### Crystals that contain tungsten compared by transverse speed of sound, longitudinal speed of sound and volume per atom

The table covers 17 crystals that contain tungsten. For each one it lists the transverse speed of sound, longitudinal speed of sound and volume per atom, as calculated in the unnamed code with r2SCAN.

```
crystal,structure,transverse speed of sound (km/s),longitudinal speed of sound (km/s),volume per atom (Å³)
W2N,P-31m,2.75,5.5,12.256
WGe2,P6_222,3.00,5.3,15.067
W2SiC,P-6m2,3.66,6.3,12.549
HfWN,P3m1,2.96,5.4,13.580
SrWO4,I4_1/amd,2.05,4.2,16.903
VWN2,Imm2,4.61,7.8,9.365
TiNiWMo,F-43m,2.69,5.5,14.504
CuIrW2,Pmm2,2.46,5.0,14.360
WO3,ReO3 type,4.43,7.9,13.679
NbWSi4,C2/m,4.73,7.5,13.998
W2MoC3,P-6m2,4.57,7.6,10.390
WMo2O9,Cmmm,4.89,8.3,14.894
NbWMo2,P2/m,3.09,5.9,16.206
ZrW,Cmmm,1.96,4.4,18.450
VWN2,P-6m2,4.54,7.7,9.403
WPb2,P6_422,1.56,3.2,22.112
TaCuW2,P4mm,2.54,4.9,15.367
```

The highest longitudinal speed of sound in the table belongs to WMo2O9, at 8.3 km/s, and the lowest to WPb2, at 3.2 km/s. A higher longitudinal speed of sound usually goes with a higher transverse speed of sound in this table. This is a tendency, and it has exceptions. A counterexample is WO3, which has a higher longitudinal speed of sound than NbWSi4 (7.9 km/s against 7.5 km/s) and still a transverse speed of sound that is lower (4.43 km/s against 4.73 km/s). TiNiWMo and WGe2 form another exception. TiNiWMo has the higher longitudinal speed of sound (5.5 km/s against 5.3 km/s), yet its transverse speed of sound is lower, with 2.69 km/s compared with 3.00 km/s for WGe2.